Calculations with LDA in GPAW provided the work function, maximum atomic spin moment and density of states near the Fermi level of 7 sheets that contain selenium, which are listed in the table below. The geometries had been optimized with PBE prior to the calculations reported here.

\begin{tabular}{lrrr}
\hline
crystal & work function (eV) & max. spin moment of an atom (μB) & DOS within 0.2 eV of the Fermi level (states/eV per atom) \\
\hline
CoSe & 4.4 & 0.293 & 1.10 \\
Zr2VSe2S4 & 5.9 & 0.996 & 0.51 \\
ZrHfMoSe6 & 5.5 & 1.009 & 0.55 \\
Hf2VSe2S4 & 5.9 & 1.019 & 0.51 \\
HfVSe3S & 5.7 & 1.105 & 0.55 \\
ZrHfVSe6 & 5.8 & 1.108 & 0.54 \\
MnSe & 4.6 & 1.362 & 0.61 \\
\hline
\end{tabular}

For most pairs of crystals, the one with the higher density of states near the Fermi level has the smaller work function. Averaged over the 4 crystals that contain vanadium, the density of states near the Fermi level is 0.53 states/eV per atom. For the remaining crystals the mean is 0.75 states/eV per atom.